For 8 crystals that contain barium, shear modulus and band gap were calculated with PBEsol using Quantum ESPRESSO. The results are given below.

```
crystal,structure,shear modulus (GPa),band gap (eV)
Ba2WMoO8,I-4,25.21,4.15
BaPb2S3,P-3m1,28.85,1.09
BaSeS,Cc,12.42,0.92
Ba2SbF,P4/mmm,22.95,0.00
Ba2HF3,R3m,24.45,4.03
BaSrTiO4,I4mm,63.72,1.92
Ba2SnPbO6,Fm-3m,80.26,0.00
BaGe,Cmcm,18.47,0.00
```

No clear relation between band gap and shear modulus is seen in this table. The 3 crystals that contain oxygen have a mean shear modulus of 56.40 GPa. The others have a mean of 21.43 GPa. The highest shear modulus in the table belongs to Ba2SnPbO6 (80.26 GPa), the lowest to BaSeS (12.42 GPa). The calculations leave open whether every crystal here can be made. Several may exist only on paper.